Calculated lattice parameter a and minimum direct gap of crystals of space group R-3

The values in the table are not measured but calculated: lattice parameter a and minimum direct gap for 10 crystals of space group R-3, obtained with revPBE in SIESTA 5.4.2. The mean atomic mass in the table is simply derived from the formula of each crystal.

```
crystal	a (Å)	mean atomic mass (u)	minimum direct gap (eV)
MgTiAl2O6	5.047	22.2	3.3
MgTiO3	5.146	24.0	3.6
LiNbO3	5.288	29.6	3.9
CaSnF6	5.668	34.1	5.0
CdSnF6	5.491	43.1	3.6
LiTaO3	5.289	47.2	4.5
La2BeSnO6	5.629	50.2	3.5
LiBiO3	5.650	52.8	0.9
CaLa2SnO6	6.070	53.3	3.9
La2HgSnO6	6.133	69.3	1.7
```

As a rule, the mean atomic mass and the lattice parameter a rise together here, although the rule need not hold for every pair. A case that runs against it is LiTaO3, whose mean atomic mass of 47.2 u exceeds the 34.1 u of CaSnF6, while its lattice parameter a of 5.289 Å is smaller than the value for CaSnF6, 5.668 Å. Splitting the table helps: the 3 crystals that contain lanthanum average 5.944 Å in lattice parameter a, while the others average 5.368 Å.